Crystals that contain germanium: calculated formation energy and volume per atom

For 11 crystals that contain germanium we collect here the formation energy and volume per atom, obtained from calculations with PBE in VASP. The mean atomic mass column needs no calculation, since it is fixed by the formula of each crystal.

| crystal | mean atomic mass (u) | formation energy (eV/atom) | volume per atom (Å³) |
|---|---|---|---|
| Ge9Pb (R3m) | 86.09 | 0.09 | 26.00 |
| Al3In6Co3Ge (P6_3/mmc) | 78.41 | 0.05 | 18.00 |
| CeCuGeH (P-3m1) | 69.33 | -0.57 | 15.68 |
| ScGaGe (P6_3/mmc) | 62.44 | -0.40 | 18.37 |
| La2CdGeO6 (P4/mmm) | 55.89 | -2.12 | 13.60 |
| MnFe4GeB2 (I4/mcm) | 46.57 | -0.25 | 10.22 |
| Rb2Ge2H5Br (P4/mmm) | 40.11 | -0.04 | 19.11 |
| SiGeSnN4 (Cm) | 39.35 | -0.12 | 10.75 |
| Zn4Si2GeSnN8 (P1) | 38.82 | -0.41 | 11.64 |
| TiZn2GeO6 (R3) | 34.73 | -1.95 | 10.52 |
| Si3Ge3N8 (Imm2) | 29.59 | -0.41 | 9.31 |

In this set, no crystal exceeds Ge9Pb in volume per atom (26.00 Å³), and none falls below Si3Ge3N8 (9.31 Å³). There is a general tendency for the volume per atom to be larger where the mean atomic mass is higher. The tendency breaks down for CeCuGeH and Rb2Ge2H5Br: CeCuGeH has the higher mean atomic mass of the two (69.33 u against 40.11 u), yet its volume per atom (15.68 Å³) is smaller than that of Rb2Ge2H5Br (19.11 Å³).